Crystals that contain selenium: shear modulus and minimum optical phonon frequency

For 12 crystals that contain selenium, the shear modulus and minimum optical phonon frequency were calculated with PET-OMat-S+D3(BJ), using UPET 0.3.1, and the results are collected in the table.

| crystal | shear modulus (GPa) | min. optical phonon at Γ (cm⁻¹) |
|---|---|---|
| GaSb3Te5Se (Pm) | 14 | 33 |
| ZnHg4Se3S2 (Imm2) | 15 | 13 |
| Bi3Te2Se (P3m1) | 16 | 18 |
| Sb4Te4SeS (Pm) | 19 | 43 |
| GeSn3Se4S4 (P3m1) | 19 | 65 |
| LaAgSe2 (P2_12_12_1) | 19 | 29 |
| Sn3SeS5 (Cm) | 20 | 50 |
| BiAsTe2Se (R3m) | 21 | 44 |
| ScSb3Te2Se4 (Cm) | 21 | 41 |
| Sn3Se2S4 (P-1) | 21 | 67 |
| WMoTe2Se2 (Pm) | 30 | 88 |
| WMo2Se6 (Cm) | 35 | 88 |

The minimum optical phonon frequency and the shear modulus move mostly in the same direction: a higher minimum optical phonon frequency usually goes with a higher shear modulus. Compare GeSn3Se4S4 with ScSb3Te2Se4: although GeSn3Se4S4 has the higher minimum optical phonon frequency, 65 cm⁻¹ as opposed to 41 cm⁻¹, its shear modulus (19 GPa) is lower than that of ScSb3Te2Se4 (21 GPa).